### Results for crystals of space group Pna2_1: lattice parameter c, mean nearest-neighbour distance and lattice parameter b

Here are 6 crystals of space group Pna2_1. For each one we give the lattice parameter c, mean nearest-neighbour distance and lattice parameter b, calculated with PET-MAD-S 1.6+D3(BJ) in UPET.

```
crystal   c (Å)  mean nearest-neighbour distance (Å)  b (Å)
InAgS2   6.6962                                2.483  8.253
ScInN2   5.4059                                2.112  7.105
ZnSiN2   5.0042                                1.806  6.237
ScAlN2   4.9546                                1.927  6.738
ZnSnN2   5.4484                                2.043  6.714
ZnGeN2   5.1746                                1.892  6.398
```

In most cases a larger lattice parameter b goes with a larger mean nearest-neighbour distance. Take ScAlN2 and ZnSnN2. The lattice parameter b of ScAlN2 is larger, 6.738 Å against 6.714 Å. But its mean nearest-neighbour distance is smaller, 1.927 Å against 2.043 Å.